Calculated band gaps of 7 crystals of space group R32 are given below. Method: r2SCAN. Program: GPAW. Before these calculations, all structures had been relaxed with PBEsol. Mean atomic masses are taken from the formulas, not from the calculations.

\begin{tabular}{lrr}
\hline
crystal & mean atomic mass (u) & band gap (eV) \\
\hline
Ta3Nb3Al2 & 109 & 0.00 \\
ZnSnO3 & 46 & 1.78 \\
LiTa2AgO6 & 57 & 2.29 \\
YAl2InO6 & 35 & 2.98 \\
MgTiO3 & 24 & 3.23 \\
ScGaO3 & 33 & 4.57 \\
RbBe2BO3F2 & 22 & 6.75 \\
\hline
\end{tabular}

RbBe2BO3F2 has the largest band gap in the table (6.75 eV), Ta3Nb3Al2 the smallest (0.00 eV). Band gap and mean atomic mass tend to move in opposite directions: where band gap is larger, mean atomic mass is mostly lower. One exception: LiTa2AgO6, with band gap 2.29 eV, has a mean atomic mass of 57 u, while ZnSnO3, with band gap 1.78 eV, has 46 u. So LiTa2AgO6 has the larger band gap but its mean atomic mass is higher.